## Results for films with (110) faces: surface energy and ionisation energy

We calculated the surface energy and ionisation energy of 6 films with (110) faces with vdW-DF-C09, using SIESTA, and collect the values below.

```
crystal       crystal structure    film  surface energy (J/m²)  ionisation energy (eV)
GaAs(110)           zinc blende   8.0 Å                    0.8                    4.92
MgZnO2(110)              P4/mmm   4.3 Å                    1.2                    4.64
InSb(110)           zinc blende  13.8 Å                    0.5                    4.45
CdTe(110)           zinc blende   4.7 Å                    0.4                    5.30
KH(110)               rock salt   4.0 Å                    0.4                    3.22
GaAgSe2(110)              I-42d   4.2 Å                    0.4                    6.10
```

The ionisation energy is highest for GaAgSe2(110) at 6.10 eV and lowest for KH(110) at 3.22 eV. Across the table, the ionisation energy and the surface energy vary without a clear connection.